**Elastic constant C12 and elastic constant C13 of crystals that contain fluorine**

The table lists the elastic constant C12 and elastic constant C13 of 12 crystals that contain fluorine, calculated with r2SCAN in VASP.

```json
[
  {"crystal": "MgF2", "structure": "rutile", "C12 (GPa)": 101, "C13 (GPa)": 67.8},
  {"crystal": "BaSiF6", "structure": "R-3m", "C12 (GPa)": 44, "C13 (GPa)": 30.6},
  {"crystal": "BaTiF6", "structure": "R-3m", "C12 (GPa)": 44, "C13 (GPa)": 27.3},
  {"crystal": "BaGeF6", "structure": "R-3m", "C12 (GPa)": 44, "C13 (GPa)": 29.3},
  {"crystal": "CuSnPF", "structure": "P4/mmm", "C12 (GPa)": 38, "C13 (GPa)": 40.1},
  {"crystal": "CuPbPF", "structure": "P4/mmm", "C12 (GPa)": 35, "C13 (GPa)": 34.5},
  {"crystal": "TiSF2", "structure": "P4/mmm", "C12 (GPa)": 16, "C13 (GPa)": 24.7},
  {"crystal": "ZrSF2", "structure": "P4/mmm", "C12 (GPa)": 11, "C13 (GPa)": 14.0},
  {"crystal": "CsGeI2F", "structure": "P4/mmm", "C12 (GPa)": 7, "C13 (GPa)": 16.0},
  {"crystal": "InF3", "structure": "R-3c", "C12 (GPa)": -4, "C13 (GPa)": 27.1},
  {"crystal": "GaF3", "structure": "R-3c", "C12 (GPa)": -16, "C13 (GPa)": 44.5},
  {"crystal": "AlF3", "structure": "R-3c", "C12 (GPa)": -44, "C13 (GPa)": 36.8}
]
```

Knowing the elastic constant C13 of a crystal in this table tells little about its elastic constant C12. The elastic constant C12 is highest for MgF2, at 101 GPa, and lowest for AlF3, at -44 GPa.